### Computed band gaps, crystals of space group R3m

The table below lists the band gaps of 8 crystals of space group R3m, which I calculated with LDA in FLEUR MaX-R8.1. The structures were relaxed beforehand with r2SCAN+D3(BJ), not with the method used here. Mean atomic mass is taken from the formula and is not an output of the runs.

\begin{tabular}{lrr}
\hline
crystal & mean atomic mass (u) & band gap (eV) \\
\hline
ReTeS & 115.29 & 0.00 \\
WTeS & 114.50 & 0.59 \\
SnP & 74.84 & 0.00 \\
InSe & 96.90 & 0.18 \\
WSeS & 98.29 & 0.90 \\
TaSe2 & 112.96 & 0.00 \\
MoSe2 & 84.63 & 0.82 \\
ZnIn2S4 & 60.47 & 0.22 \\
\hline
\end{tabular}

Set side by side, the mean atomic masses and band gaps of these crystals show no clear pattern. Similar mean atomic mass does not mean similar band gap here: WTeS (114.50 u, 0.59 eV) and TaSe2 (112.96 u, 0.00 eV).